Crystals of space group P6_3/mmc: formation energy and maximum atomic spin moment

VASP 6.6.1 calculations with PBE+U give the formation energy and maximum atomic spin moment listed here for 11 crystals of space group P6_3/mmc. The mean atomic mass is not a calculated result. It follows from the formula.

| crystal | mean atomic mass (u) | formation energy (eV/atom) | max. spin moment of an atom (μB) |
|---|---|---|---|
| Gd6Hf3FeW4 | 162 | 0.28 | 7.0 |
| Eu2Fe3Os | 110 | 0.32 | 6.8 |
| GdNi5Ge | 75 | -0.35 | 6.9 |
| Ba3VRu2O9 | 54 | -2.47 | 1.4 |
| Ba3SrV2O9 | 50 | -2.96 | 0.0 |
| Cs3MnCo2F9 | 50 | -2.76 | 4.7 |
| Cs3Co2F9 | 49 | -2.64 | 3.2 |
| Cs2RbNi3F9 | 47 | -2.62 | 1.8 |
| Ba3CaV2O9 | 47 | -3.01 | 0.0 |
| Mg2CrGaO5 | 28 | -2.61 | 3.0 |
| K2Na2V2O7 | 26 | -2.23 | 0.0 |

Gd6Hf3FeW4 and GdNi5Ge match in maximum atomic spin moment (7.0 μB against 6.9 μB) but not in mean atomic mass (162 u against 75 u). The maximum atomic spin moment and the mean atomic mass tend to rise together: a larger maximum atomic spin moment mostly comes with a higher mean atomic mass. Mg2CrGaO5 does not fit this trend. Its maximum atomic spin moment is larger than that of Ba3SrV2O9 (3.0 μB against 0.0 μB), yet its mean atomic mass is lower (28 u against 50 u). Among the 4 crystals that contain vanadium, the mean maximum atomic spin moment is 0.3 μB. Among the others it is 4.8 μB.